### Crystals of space group P3m1: calculated band gap, lattice parameter a and density

What follows is a table of 13 crystals of space group P3m1 with their band gap, lattice parameter a and density, each value calculated with BLYP+D3 in SIESTA.

```
crystal     band gap (eV)  a (Å)  density (g/cm³)
Ca2I3Br              3.68   4.47             3.85
GaAlSb2              0.00   4.43             4.56
Al2InSb3             0.37   4.52             4.52
Sr2I3Br              4.03   4.81             4.04
GaInSb2              0.00   4.56             5.24
GaInP2               0.29   4.07             4.22
MgZn5S6              2.40   3.86             3.66
Al2InBi3             0.00   4.67             6.12
GaInAs2              0.00   4.23             5.12
Mg2Zn2SeS3           2.18   3.97             3.30
GaInN2               0.18   3.41             6.22
MgCd5S6              1.46   4.15             4.26
Al3Sb2As             0.54   4.30             3.88
```

The lattice parameter a ranges from 3.41 Å for GaInN2 up to 4.81 Å for Sr2I3Br. In this set of crystals, knowing the density tells you little about the lattice parameter a. Although the density of Al2InBi3 (6.12 g/cm³) is close to that of GaInN2 (6.22 g/cm³), the two crystals are quite far apart in lattice parameter a, with 4.67 Å against 3.41 Å.